We calculated the change in volume per atom and distance to the site's neighbours of 10 point defects in crystals that contain aluminium with PBE+D3(BJ), running the calculations in the unnamed code. The table gathers the results.

| crystal | crystal structure | defect | change in volume (%) | mean distance to neighbours (Å) |
|---|---|---|---|---|
| AlB2PN2 | Cm | 8.33% O | −2.85 | 1.420 |
| Al3Tl3TeSe5 | Cm | Ti-doped, cell of 36 atoms | −0.67 | 2.600 |
| Al3Ga5Se8 | P3m1 | Si-doped, cell of 64 atoms | −0.44 | 2.422 |
| Al2Ga2Se3S | P3m1 | 25% Cl | −0.31 | 2.668 |
| AlS | P6_3mc | Br-doped, cell of 48 atoms | 0.19 | 2.609 |
| Al4Se3S | P3m1 | 25% As | 0.56 | 2.412 |
| NaAlTe2 | Amm2 | Bi-doped, cell of 36 atoms | 0.58 | 2.859 |
| Al2SeS | P-6m2 | I-doped, cell of 72 atoms | 0.73 | 2.767 |
| AlBPN | P-6m2 | Pb-doped, cell of 36 atoms | 0.96 | 2.104 |
| Al2PN | R3m | 25% O | 3.38 | 2.186 |

Knowing the change in volume per atom of a crystal in this table tells you little about its distance to the site's neighbours. For distance to the site's neighbours, the table runs from 1.420 Å for AlB2PN2 with 8.33% O up to 2.859 Å for Bi-doped NaAlTe2.